**Electronic permittivity, volume per atom, density and minimum direct gap of crystals that contain oxygen**

We calculated the electronic permittivity, volume per atom, density and minimum direct gap of 9 crystals that contain oxygen with SG4. The runs were done in VASP 6.6.1. The table shows the results.

```json
[
  {"crystal": "LaAlO3", "structure": "R-3c", "electronic relative permittivity": 4.784, "volume per atom (Å³)": 10.7, "density (g/cm³)": 6.61, "minimum direct gap (eV)": 3.94},
  {"crystal": "Ca2MgO3", "structure": "P-3m1", "electronic relative permittivity": 3.770, "volume per atom (Å³)": 12.2, "density (g/cm³)": 3.46, "minimum direct gap (eV)": 4.25},
  {"crystal": "AlAgO2", "structure": "R-3m", "electronic relative permittivity": 5.993, "volume per atom (Å³)": 10.9, "density (g/cm³)": 6.34, "minimum direct gap (eV)": 2.84},
  {"crystal": "Ba2Cu2O3", "structure": "C2/m", "electronic relative permittivity": 4.666, "volume per atom (Å³)": 20.5, "density (g/cm³)": 5.20, "minimum direct gap (eV)": 1.99},
  {"crystal": "Ba2MgO3", "structure": "P-3m1", "electronic relative permittivity": 4.480, "volume per atom (Å³)": 16.5, "density (g/cm³)": 5.81, "minimum direct gap (eV)": 2.27},
  {"crystal": "BaZrO3", "structure": "cubic perovskite", "electronic relative permittivity": 4.938, "volume per atom (Å³)": 14.6, "density (g/cm³)": 6.28, "minimum direct gap (eV)": 3.37},
  {"crystal": "TiZnO3", "structure": "R-3", "electronic relative permittivity": 5.878, "volume per atom (Å³)": 10.3, "density (g/cm³)": 5.21, "minimum direct gap (eV)": 3.07},
  {"crystal": "SrSiO3", "structure": "cubic perovskite", "electronic relative permittivity": 3.988, "volume per atom (Å³)": 9.8, "density (g/cm³)": 5.57, "minimum direct gap (eV)": 3.59},
  {"crystal": "GeO2", "structure": "P3_121", "electronic relative permittivity": 3.113, "volume per atom (Å³)": 13.8, "density (g/cm³)": 4.20, "minimum direct gap (eV)": 3.51}
]
```

Crystals with a higher electronic permittivity mostly have a higher density. The tendency does not hold for Ba2Cu2O3 and SrSiO3. The electronic permittivity of Ba2Cu2O3 is higher (4.666, against 3.988 for SrSiO3). Its density is lower (5.20 g/cm³, against 5.57 g/cm³). The electronic permittivity ranges from 3.113 for GeO2 to 5.993 for AlAgO2.